**Table of longitudinal speed of sound and transverse speed of sound for crystals that contain titanium**

Values of longitudinal speed of sound and transverse speed of sound for 15 crystals that contain titanium. They were calculated in VASP 6.6.1 with PBEsol.

| crystal | structure | longitudinal speed of sound (km/s) | transverse speed of sound (km/s) |
|---|---|---|---|
| TiGeP2O | Cc | 3.302 | 2.119 |
| TiSi2GeO8 | C2 | 3.939 | 3.006 |
| HfTiSe4 | P2_1/m | 3.988 | 2.104 |
| TiAlAu | P6_3/mmc | 4.892 | 2.542 |
| HfTiS4 | P2_1/m | 5.030 | 2.729 |
| Ti2TaGe6 | C222 | 5.843 | 3.610 |
| TiSe | WC type | 6.263 | 3.768 |
| ZrHfTiGeO8 | P2 | 6.663 | 2.976 |
| Y4Hf3TiO14 | R-3m | 6.753 | 3.795 |
| HfTiC2 | P4/mmm | 7.296 | 4.447 |
| HfTiCN | P4/mmm | 7.487 | 4.557 |
| Na2TiO3 | Immm | 7.726 | 4.687 |
| TiRuO4 | I4_1md | 8.221 | 4.143 |
| TiSi2C3 | P3m1 | 9.409 | 4.831 |
| Sc3TiN4 | Pm-3m | 10.092 | 6.228 |

The transverse speed of sound of Sc3TiN4 is 6.228 km/s, the highest here. The transverse speed of sound of HfTiSe4 is 2.104 km/s, the lowest here. The longitudinal speed of sound follows the transverse speed of sound in most cases. A higher transverse speed of sound tends to mean a higher longitudinal speed of sound. TiSi2GeO8 goes against this: its transverse speed of sound is higher than that of TiAlAu (3.006 km/s against 2.542 km/s), yet its longitudinal speed of sound is lower (3.939 km/s against 4.892 km/s). Ti2TaGe6 against ZrHfTiGeO8 is likewise an exception. Transverse speed of sound: 3.610 km/s for Ti2TaGe6, 2.976 km/s for ZrHfTiGeO8. Longitudinal speed of sound: 5.843 km/s for Ti2TaGe6, 6.663 km/s for ZrHfTiGeO8. So Ti2TaGe6 has the higher transverse speed of sound but the lower longitudinal speed of sound. For TiSi2GeO8 and ZrHfTiGeO8, the transverse speed of sound is close (3.006 km/s, 2.976 km/s). The longitudinal speed of sound is 3.939 km/s for TiSi2GeO8 and 6.663 km/s for ZrHfTiGeO8.